Calculations with PBE, run in VASP, supply the gap between filled and empty levels and maximum atomic spin moment of the 7 cobalt-doped crystals that contain oxygen in the table.

| crystal | crystal structure | defect | gap between filled and empty levels (eV) | max. spin moment of an atom (μB) |
|---|---|---|---|---|
| NaLi7O4 | P-43m | Co-doped, cell of 48 atoms | 0.000 | 1.8 |
| Li2InFeO4 | I-4m2 | Co-doped, cell of 32 atoms | 0.333 | 3.8 |
| Li2ZrMoO6 | R3 | Co-doped, cell of 40 atoms | 0.342 | 2.3 |
| MgCO3 | R-3c | Co-doped, cell of 40 atoms | 0.778 | 2.6 |
| CrCuGe2O6 | R3 | Co-doped, cell of 40 atoms | 0.000 | 2.8 |
| Ti3NiO6 | R3 | Co-doped, cell of 40 atoms | 0.000 | 2.1 |
| Na3CuO2 | R-3c | Co-doped, cell of 24 atoms | 0.823 | 1.7 |

Of all entries, Co-doped Li2InFeO4 shows the largest maximum atomic spin moment (3.8 μB), while Co-doped Na3CuO2 shows the smallest (1.7 μB). The gap between filled and empty levels and the maximum atomic spin moment show no clear relation in this table.